Calculations with PET-OMAD-S, carried out in UPET, yielded the Debye temperature, bulk modulus and mean nearest-neighbour distance of the 8 crystals that contain magnesium shown in the table.

| crystal | structure | elastic Debye temperature (K) | bulk modulus (GPa) | mean nearest-neighbour distance (Å) |
|---|---|---|---|---|
| MgPb3Se4 | Pm-3m | 205.43 | 51 | 2.993 |
| MgTa2O6 | C2/m | 362.41 | 114 | 1.887 |
| LiMgPdSn | F-43m | 303.19 | 77 | 2.782 |
| CaMg2Bi2 | P-3m1 | 218.13 | 35 | 2.985 |
| Mg2GeSnP4 | I-4 | 334.93 | 62 | 2.406 |
| Ca2Mg4Bi3Sb | P3m1 | 230.97 | 37 | 2.966 |
| Mg5TeSe3S | Cm | 371.61 | 60 | 2.635 |
| MgPb2SeS2 | P-3m1 | 243.00 | 58 | 2.825 |

In most cases, the mean nearest-neighbour distance is smaller where the Debye temperature is higher. One departure is seen for Mg5TeSe3S, whose Debye temperature of 371.61 K is higher than the 362.41 K of MgTa2O6, while its mean nearest-neighbour distance of 2.635 Å is larger than the 1.887 Å of MgTa2O6. The largest mean nearest-neighbour distance in the table is found for MgPb3Se4 (2.993 Å), the smallest for MgTa2O6 (1.887 Å).